Crystals of space group Pm compared by band gap and volume per atom

The rows hold 7 crystals of space group Pm. Their band gap and volume per atom are calculated values, obtained with optB86b-vdW in VASP.

```
crystal	band gap (eV)	volume per atom (Å³)
PtSnSe2S2	0.4	22.042
Ni3IrSi4	0.0	12.772
ZrHfRe2Si2	0.0	15.871
Pd3IrSi4	0.0	14.755
Ge4TeSeSO	0.6	22.432
ZrTiS6	0.6	19.581
Ge4TeSeO2	0.0	21.003
```

- Ge4TeSeSO has the largest volume per atom in the table, 22.432 Å³. Ni3IrSi4 has the smallest volume per atom, 12.772 Å³.
- Where the band gap is larger, the volume per atom is mostly larger too.
- ZrTiS6 breaks the tendency. With 0.6 eV, its band gap is larger than the 0.4 eV of PtSnSe2S2. Its volume per atom of 19.581 Å³ is smaller than the 22.042 Å³ of PtSnSe2S2.
- The crystals that contain silicon, 3 of them, have a mean volume per atom of 14.466 Å³. For those that do not, it is 21.264 Å³.

These calculations do not show whether all of these crystals can be made. Some exist only on paper.